We use SevenNet to calculate, with SevenNet-l3i5, the longitudinal speed of sound and bulk modulus of 8 crystals that contain tellurium. The table collects the results.

| crystal | longitudinal speed of sound (km/s) | bulk modulus (GPa) |
|---|---|---|
| Zr2TeN (Pmm2) | 4.8 | 126 |
| Mg2Cd2TeS3 (Pmmm) | 4.6 | 65 |
| Zn2SnTeSe2 (P-3m1) | 3.5 | 54 |
| MgMn2Te3 (P-3m1) | 3.2 | 39 |
| Pb3Te2S (P-3m1) | 3.0 | 41 |
| Ge5Te3SeS (Cm) | 2.8 | 27 |
| MgHg4Te4Se (I-4) | 2.8 | 36 |
| GaHgSbTe (R3m) | 2.7 | 31 |

The longitudinal speed of sound and the bulk modulus mostly go up together in this table. Compare MgMn2Te3 and Pb3Te2S. The longitudinal speed of sound of MgMn2Te3 is higher, 3.2 km/s against 3.0 km/s, but its bulk modulus is lower: 39 GPa against 41 GPa. We find the highest longitudinal speed of sound for Zr2TeN, at 4.8 km/s, and the lowest longitudinal speed of sound for GaHgSbTe, at 2.7 km/s.